**Work function and maximum atomic spin moment of films with (100) faces that contain nickel**

The table lists 16 films with (100) faces that contain nickel with their work function and maximum atomic spin moment. We calculate all values with r2SCAN in the unnamed plane-wave code. Before these calculations we relax all structures with PBEsol.

```
crystal,crystal structure,film,work function (eV),max. spin moment of an atom (μB)
MnGaNi2(100),I4/mmm,7.5 Å,4.46,4.04
Mn2Ni3Pd(100),–,"8 Å, Mn at the surface",3.62,3.91
Mn2Fe3Co4Ni6(100),–,"11 Å, Mn at the surface",4.21,3.82
MnFe2Co3Ni(100),–,"10 Å, Mn at the surface",4.19,3.77
FeNi3(100),I4/mmm,7.0 Å,4.70,3.22
FeCoNi(100),I4mm,6.1 Å,4.27,3.07
Fe2Co3NiPt(100),–,"10 Å, Pt at the surface",5.08,3.07
FeNi(100),C2/m,12.2 Å,4.91,3.04
Fe2Ni(100),C2/m,18.4 Å,4.91,3.04
Fe4Ni(100),–,"12 Å, Fe at the surface",3.96,3.01
Fe2Co3NiIr(100),–,"10 Å, Ir at the surface",5.21,3.01
Fe2Co4Ni(100),–,"10 Å, Co at the surface",4.60,3.00
FeCo2Ni2(100),–,"11 Å, Co at the surface",4.56,2.94
Co2Ni3Pd(100),–,"8 Å, Co at the surface",4.36,2.12
CoNiCu(100),I4mm,3.7 Å,4.27,2.04
Ni5Pd(100),–,"8 Å, Ni at the surface",4.25,0.97
```

In this table the work function and the maximum atomic spin moment show no clear relation. The mean work function is 4.08 eV for the 3 crystals that contain palladium and 4.56 eV for all others. Mn2Ni3Pd(100) shows the smallest work function, 3.62 eV. Fe2Co3NiIr(100) shows the largest, 5.21 eV.